These 10 crystals of the CsCl type are listed with their bulk modulus and maximum atomic spin moment, which we calculated with PBEsol in VASP.

| crystal | bulk modulus (GPa) | max. spin moment of an atom (μB) |
|---|---|---|
| GdMg | 40.4 | 6.96 |
| GdMn | 44.2 | 6.68 |
| GdIn | 59.5 | 6.85 |
| GdAg | 68.5 | 6.83 |
| TiAg | 125.4 | 0.70 |
| MnAu | 136.1 | 3.75 |
| TiCu | 141.7 | 0.57 |
| FeCo | 215.3 | 2.71 |
| FeRh | 228.4 | 3.13 |
| TaFe | 241.7 | 1.06 |

Crystals with a larger maximum atomic spin moment tend to have a lower bulk modulus, though not in every case. The trend fails for FeRh and TiAg. FeRh leads in maximum atomic spin moment, 3.13 μB to 0.70 μB, and yet its bulk modulus of 228.4 GPa is higher than the 125.4 GPa of TiAg. Looking at bulk modulus, the range runs from 40.4 GPa for GdMg up to 241.7 GPa for TaFe.